**Crystals that contain lithium: band gaps**

This brief covers 16 crystals that contain lithium. Their band gaps were calculated with PBE, run in GPAW. The geometries used were relaxed with LDA in advance. Unlike the other columns, the mean atomic mass comes from the formula alone.

<table>
<tr><th>crystal</th><th>structure</th><th>band gap (eV)</th><th>mean atomic mass (u)</th></tr>
<tr><td>LiAuSb</td><td>half-Heusler</td><td>0.000</td><td>108.56</td></tr>
<tr><td>LiAuSb</td><td>P4/nmm</td><td>0.000</td><td>108.56</td></tr>
<tr><td>LiAuPd2</td><td>Heusler</td><td>0.000</td><td>104.19</td></tr>
<tr><td>Li6Zn2Pt6GeSn</td><td>Fmm2</td><td>0.000</td><td>95.89</td></tr>
<tr><td>LiZnSb</td><td>P6_3mc</td><td>0.537</td><td>64.69</td></tr>
<tr><td>LiAlPbP2</td><td>Pmmm</td><td>0.000</td><td>60.61</td></tr>
<tr><td>Li2AgSn</td><td>Heusler</td><td>0.000</td><td>60.12</td></tr>
<tr><td>Li2NbBiO6</td><td>R3</td><td>1.706</td><td>41.18</td></tr>
<tr><td>Li2NbBiO6</td><td>R-3</td><td>1.698</td><td>41.18</td></tr>
<tr><td>Li2HfMoO6</td><td>R-3</td><td>2.182</td><td>38.43</td></tr>
<tr><td>Li2TaNbO6</td><td>P4/mmm</td><td>1.696</td><td>38.37</td></tr>
<tr><td>Li2TaNbO6</td><td>C2/c</td><td>3.737</td><td>38.37</td></tr>
<tr><td>Li2TeO3</td><td>Cc</td><td>2.736</td><td>31.58</td></tr>
<tr><td>NaLiNb2O6</td><td>R3</td><td>3.171</td><td>31.17</td></tr>
<tr><td>Li2ZrMoO6</td><td>R-3</td><td>2.121</td><td>29.70</td></tr>
<tr><td>Li6ZnCl8</td><td>Fm-3m</td><td>4.566</td><td>26.04</td></tr>
</table>

Of the entries, 3 contain gold. Their mean band gap is 0.000 eV, compared with 1.858 eV for the others. On the whole, the band gap falls as the mean atomic mass rises. For Li2TaNbO6 (C2/c) and Li2ZrMoO6 the order is different: Li2TaNbO6 (C2/c) has the higher mean atomic mass (38.37 u versus 29.70 u), while its band gap (3.737 eV) is larger than that of Li2ZrMoO6 (2.121 eV).